## Calculated band gap, ionisation energy and electron affinity across films that contain silicon

We compute the band gap, ionisation energy and electron affinity of 13 films that contain silicon with HSE06@PBE, using GPAW, and collect the results in the table. The crystal structures stem from an earlier PBEsol relaxation.

\begin{tabular}{lrrrrr}
\hline
crystal & crystal structure & film & band gap (eV) & ionisation energy (eV) & electron affinity (eV) \\
\hline
Mg2Si(111) & antifluorite & 18.3 Å & 0.83 & 3.50 & 2.7 \\
BaTlSiH(11-20) & P3m1 & 9.0 Å & 0.85 & 4.00 & 3.1 \\
Si3Ge(11-20) & R3m & 9.7 Å, H-capped & 1.65 & 4.95 & 3.3 \\
SiGe(11-20) & P3m1 & 7.8 Å, H-capped & 1.83 & 4.96 & 3.1 \\
Si2Ge(11-20) & P3m1 & 7.8 Å, H-capped & 1.85 & 5.03 & 3.2 \\
Si5Sn(100) & I-4m2 & 4.0 Å, H-capped & 2.23 & 5.11 & 2.9 \\
MgSiN2(11-20) & P3m1 & 6.2 Å & 3.18 & 5.86 & 2.7 \\
ZnSiN2(010) & Pna2\_1 & 9.4 Å & 3.96 & 7.11 & 3.1 \\
SiO2(10-10) & P3\_221 & 11.4 Å & 4.50 & 8.72 & 4.2 \\
Al2SiGeO7(010) & Cm & 11.8 Å & 4.78 & 8.50 & 3.7 \\
HfSiO4(100) & Pmn2\_1 & 8.9 Å & 4.91 & 7.04 & 2.1 \\
SiGeO4(001) & P2\_1/c & 4.7 Å & 6.26 & 9.59 & 3.3 \\
ZrSiO4(001) & I4\_1/a & 10.5 Å & 6.27 & 8.71 & 2.4 \\
\hline
\end{tabular}

A higher ionisation energy tends to go with a larger band gap in this set. An exception is SiO2(10-10), whose ionisation energy of 8.72 eV is higher than that of HfSiO4(100) (7.04 eV), while its band gap, 4.50 eV, is smaller than that of HfSiO4(100), 4.91 eV. The 5 crystals that contain oxygen have a mean ionisation energy of 8.51 eV, the others one of 5.07 eV.